Table of density of states near the Fermi level and Fermi velocity for crystals of three elements

For 17 crystals of three elements, we calculated the density of states near the Fermi level and Fermi velocity with rSCAN, using GPAW, and gathered the results in the table. Before these calculations, the structures had been relaxed with PBE. The mean atomic mass is not a calculated result. It follows directly from each crystal's formula.

```json
[
  {"crystal": "AgAuO", "structure": "half-Heusler", "DOS within 0.2 eV of the Fermi level (states/eV per atom)": 0.77, "mean Fermi velocity (×10⁵ m/s)": 1.4, "mean atomic mass (u)": 106.95},
  {"crystal": "MnCoB2", "structure": "Amm2", "DOS within 0.2 eV of the Fermi level (states/eV per atom)": 0.54, "mean Fermi velocity (×10⁵ m/s)": 2.6, "mean atomic mass (u)": 33.87},
  {"crystal": "La2AlCu", "structure": "P4/mmm", "DOS within 0.2 eV of the Fermi level (states/eV per atom)": 0.79, "mean Fermi velocity (×10⁵ m/s)": 3.5, "mean atomic mass (u)": 92.09},
  {"crystal": "TaNbC2", "structure": "P-6m2", "DOS within 0.2 eV of the Fermi level (states/eV per atom)": 0.81, "mean Fermi velocity (×10⁵ m/s)": 3.5, "mean atomic mass (u)": 74.47},
  {"crystal": "Ti2SiGe", "structure": "Pmmm", "DOS within 0.2 eV of the Fermi level (states/eV per atom)": 0.53, "mean Fermi velocity (×10⁵ m/s)": 3.9, "mean atomic mass (u)": 49.11},
  {"crystal": "Cr2AsP", "structure": "P-6m2", "DOS within 0.2 eV of the Fermi level (states/eV per atom)": 0.53, "mean Fermi velocity (×10⁵ m/s)": 4.5, "mean atomic mass (u)": 52.47},
  {"crystal": "NbVC2", "structure": "P-6m2", "DOS within 0.2 eV of the Fermi level (states/eV per atom)": 0.57, "mean Fermi velocity (×10⁵ m/s)": 4.5, "mean atomic mass (u)": 41.97},
  {"crystal": "TaVC2", "structure": "P-6m2", "DOS within 0.2 eV of the Fermi level (states/eV per atom)": 0.55, "mean Fermi velocity (×10⁵ m/s)": 4.6, "mean atomic mass (u)": 63.98},
  {"crystal": "VWC2", "structure": "P-6m2", "DOS within 0.2 eV of the Fermi level (states/eV per atom)": 0.51, "mean Fermi velocity (×10⁵ m/s)": 4.8, "mean atomic mass (u)": 64.70},
  {"crystal": "TiBeB", "structure": "P-6m2", "DOS within 0.2 eV of the Fermi level (states/eV per atom)": 0.37, "mean Fermi velocity (×10⁵ m/s)": 5.1, "mean atomic mass (u)": 22.56},
  {"crystal": "AlCuTe2", "structure": "R-3m", "DOS within 0.2 eV of the Fermi level (states/eV per atom)": 0.40, "mean Fermi velocity (×10⁵ m/s)": 5.4, "mean atomic mass (u)": 86.43},
  {"crystal": "InAuO", "structure": "P4/mmm", "DOS within 0.2 eV of the Fermi level (states/eV per atom)": 0.27, "mean Fermi velocity (×10⁵ m/s)": 5.5, "mean atomic mass (u)": 109.26},
  {"crystal": "InCuTe2", "structure": "C2/m", "DOS within 0.2 eV of the Fermi level (states/eV per atom)": 0.63, "mean Fermi velocity (×10⁵ m/s)": 5.6, "mean atomic mass (u)": 108.39},
  {"crystal": "NaInO", "structure": "P4/mmm", "DOS within 0.2 eV of the Fermi level (states/eV per atom)": 0.20, "mean Fermi velocity (×10⁵ m/s)": 5.8, "mean atomic mass (u)": 51.27},
  {"crystal": "NiAuSn2", "structure": "P-3m1", "DOS within 0.2 eV of the Fermi level (states/eV per atom)": 0.45, "mean Fermi velocity (×10⁵ m/s)": 7.5, "mean atomic mass (u)": 123.27},
  {"crystal": "Sb2AsP", "structure": "P-4m2", "DOS within 0.2 eV of the Fermi level (states/eV per atom)": 0.39, "mean Fermi velocity (×10⁵ m/s)": 7.6, "mean atomic mass (u)": 87.35},
  {"crystal": "In2SbP", "structure": "R-3m", "DOS within 0.2 eV of the Fermi level (states/eV per atom)": 0.45, "mean Fermi velocity (×10⁵ m/s)": 8.1, "mean atomic mass (u)": 95.59}
]
```

Look down the table and a trend appears: crystals whose density of states near the Fermi level is higher usually have a Fermi velocity that is lower. InCuTe2 and Ti2SiGe go against this trend. InCuTe2 has the higher density of states near the Fermi level (0.63 states/eV per atom against 0.53 states/eV per atom), yet its Fermi velocity is higher, at 5.6 ×10⁵ m/s against 3.9 ×10⁵ m/s. Among the 4 crystals that contain indium, the mean density of states near the Fermi level is 0.39 states/eV per atom. The remaining crystals average 0.55 states/eV per atom. No crystal in the table exceeds the density of states near the Fermi level of TaNbC2, at 0.81 states/eV per atom, and none falls below that of NaInO, at 0.20 states/eV per atom.